We look at the density, lattice parameter a, effective hole mass and formation energy of 7 crystals of space group R3m that contain selenium. The numbers are calculated, not measured. The method is LDA, and the program is GPAW.

| crystal | density (g/cm³) | a (Å) | hole mass (mₑ) | formation energy (eV/atom) |
|---|---|---|---|---|
| MoSeS | 6.4 | 3.186 | 0.79 | −0.9158 |
| Al2SeS | 3.1 | 3.608 | 0.46 | −0.8122 |
| GaSe | 5.3 | 3.726 | 0.18 | −0.5514 |
| CdPbSeS | 7.8 | 4.025 | 0.40 | −0.5414 |
| Al2TeSe | 4.0 | 3.870 | 0.30 | −0.4743 |
| GaInTeSe | 5.8 | 3.995 | 0.10 | −0.3937 |
| BiAsTeSe2 | 7.4 | 4.008 | 0.11 | −0.1490 |

The largest effective hole mass in the table is that of MoSeS. The smallest is that of GaInTeSe. The formation energy and the effective hole mass tend to move in opposite directions. A higher formation energy mostly comes with a smaller effective hole mass. CdPbSeS and GaSe do not fit the tendency. CdPbSeS has a higher formation energy (−0.5414 eV/atom, against −0.5514 eV/atom for GaSe). Its effective hole mass is larger all the same (0.40 mₑ, against 0.18 mₑ).

Keep one limit in mind. Such calculations cannot show that every crystal here can be made. Some have only been described on paper.